**Crystals of space group Pm-3m: mean nearest-neighbour distance and density**

The calculations used PBEsol as implemented in VASP 6.6.1. They were carried out for 8 crystals of space group Pm-3m. The table gives the resulting mean nearest-neighbour distance and density. Mean atomic masses come from the formulas alone. No calculation was needed for them.

| crystal | mean atomic mass (u) | mean nearest-neighbour distance (Å) | density (g/cm³) |
|---|---|---|---|
| CoNi3W8 | 142 | 2.47 | 15.161 |
| LuRh3C | 99 | 2.21 | 12.057 |
| Lu3TlC | 148 | 2.55 | 11.722 |
| Lu4O | 143 | 2.56 | 11.239 |
| GaNi3N | 52 | 2.02 | 8.299 |
| Ag4I3Br | 112 | 2.96 | 7.160 |
| Zr3VN4 | 48 | 2.24 | 7.047 |
| Li8TeO3 | 19 | 2.20 | 2.795 |

The mean nearest-neighbour distance and the mean atomic mass tend to rise together. This holds for most, though not necessarily all, entries. Ag4I3Br does not fit this pattern when set beside Lu3TlC. Its mean nearest-neighbour distance is larger, 2.96 Å against 2.55 Å. Its mean atomic mass is lower, 112 u against 148 u.